### Crystals of three elements: longitudinal speed of sound, band gap and bulk modulus

We calculated the longitudinal speed of sound, band gap and bulk modulus for 15 crystals of three elements with PBE+D3(BJ) in the unnamed code, and the results are listed below.

```
crystal   structure  longitudinal speed of sound (km/s)  band gap (eV)  bulk modulus (GPa)
PtTeSe         P3m1                                3.58          0.000               75.03
Au2BrF       I4_1md                                1.84          0.781               24.08
CsRb5O6        Imm2                                3.15          1.820               26.53
Sb4Te3S3       C2/m                                3.30          0.000               34.90
NaAsSe2        R-3m                                4.28          0.779               47.07
MgSnO2           Pm                                3.90          1.958               38.62
SnSb2O6          R3                                3.52          1.352               46.98
NaBiSe2        R-3m                                3.42          1.140               40.09
Cd2AsCl         R3m                                2.88          0.000               30.48
SiPbO3         Cmcm                                5.25          0.734              129.88
ZnSnO2           Pm                                3.58          1.061               47.02
CuBiO2         P4mm                                3.29          0.000               68.71
ZnSnF6           Pm                                4.01          1.839               53.71
Cd2PCl          R3m                                3.17          0.000               33.44
Au2IF          Amm2                                2.18          0.000               40.12
```

Of all the crystals in the table, SiPbO3 has the highest longitudinal speed of sound, 5.25 km/s, and Au2BrF has the lowest, 1.84 km/s. Crystals with a higher longitudinal speed of sound mostly have a higher bulk modulus as well. The trend is not followed by MgSnO2 and CuBiO2. The longitudinal speed of sound of MgSnO2 is higher (3.90 km/s, against 3.29 km/s for CuBiO2), while the bulk modulus of MgSnO2, at 38.62 GPa, is lower than the 68.71 GPa of CuBiO2. Likewise, Sb4Te3S3 has a higher longitudinal speed of sound than Au2IF (3.30 km/s and 2.18 km/s), and still its bulk modulus (34.90 GPa) is lower than that of Au2IF (40.12 GPa). We can split the table into two groups: 3 crystals that contain fluorine, with a mean longitudinal speed of sound of 2.68 km/s, and the rest, with a mean of 3.61 km/s.